Films that contain boron and their calculated band gap and electron affinity

We calculate the band gap and electron affinity of 9 films that contain boron with PBE, using GPAW, and collect the values in the table below.

| crystal | crystal structure | film | band gap (eV) | electron affinity (eV) |
|---|---|---|---|---|
| CsNa2BO3(100) | Pmmn | 8.8 Å | 1.67 | 2.300 |
| In2BAs3(11-20) | P3m1 | 8.1 Å | 0.61 | 4.134 |
| KBH4(110) | F-43m | 7.1 Å | 5.02 | 1.326 |
| AlBN2(11-20) | R3m | 5.7 Å | 2.64 | 2.662 |
| B6As2PN3(10-10) | P31m | 8.9 Å | 0.35 | 4.141 |
| RbBH4(001) | – | 10 Å, H at the surface | 5.60 | 0.950 |
| LiBC5(010) | Amm2 | 7.6 Å | 0.60 | 4.667 |
| AlB2N3(010) | Cm | 6.6 Å | 2.14 | 2.841 |
| Al3BP4(010) | Cm | 7.4 Å | 1.60 | 3.975 |

The electron affinity and the band gap largely run against each other: a larger electron affinity usually comes with a smaller band gap. Compared with CsNa2BO3(100), AlBN2(11-20) has a larger electron affinity, 2.662 eV against 2.300 eV, but a band gap that is larger, 2.64 eV against 1.67 eV. The band gap is largest for RbBH4(001), at 5.60 eV, and smallest for B6As2PN3(10-10), at 0.35 eV.